### On the product of resistivity and mean free path, basal-plane Drude plasma energy and elastic constant C12 of crystals of space group R3m

For 17 crystals of space group R3m, the product of resistivity and mean free path, basal-plane Drude plasma energy and elastic constant C12 were calculated with PBEsol, using the unnamed plane-wave code. The results are collected in the following table.

```
crystal  resistivity × mean free path (×10⁻¹⁶ Ω m²)  basal-plane Drude plasma energy (eV)  C12 (GPa)
TiAlCN                                         64.8                                  1.54      131.2
InAuTe2                                        64.0                                  1.94       53.0
HfVN2                                          14.6                                  3.58      163.9
ZrTiVC2                                        12.7                                  3.82       61.2
ZrVWC2                                         15.0                                  4.18      104.5
NbVBC                                          10.9                                  4.24      164.1
VWPC                                           12.3                                  4.39      129.7
HfTaC                                          10.3                                  4.41      119.1
HfTiN2                                         12.8                                  4.53      147.6
NbVCS                                          12.2                                  4.61       99.5
VMoC2                                           8.9                                  4.61      201.9
NbVPC                                          10.6                                  4.62      117.9
TaVWC2                                          7.9                                  5.09      149.7
BaZn2Ni                                        12.4                                  5.25       54.4
BaNiCu2                                        13.0                                  5.33       56.4
NbWC                                            8.1                                  5.99      145.1
TaMoCN                                          9.7                                  6.67      258.4
```

The largest product of resistivity and mean free path in the table was that of TiAlCN, 64.8 ×10⁻¹⁶ Ω m², and the smallest was that of TaVWC2, 7.9 ×10⁻¹⁶ Ω m². Where the product of resistivity and mean free path was larger, the basal-plane Drude plasma energy was mostly lower. An exception was found in BaNiCu2 and HfTaC. Although the product of resistivity and mean free path was larger for BaNiCu2 (13.0 ×10⁻¹⁶ Ω m²) than for HfTaC (10.3 ×10⁻¹⁶ Ω m²), the basal-plane Drude plasma energy of BaNiCu2 was higher: 5.33 eV against 4.41 eV.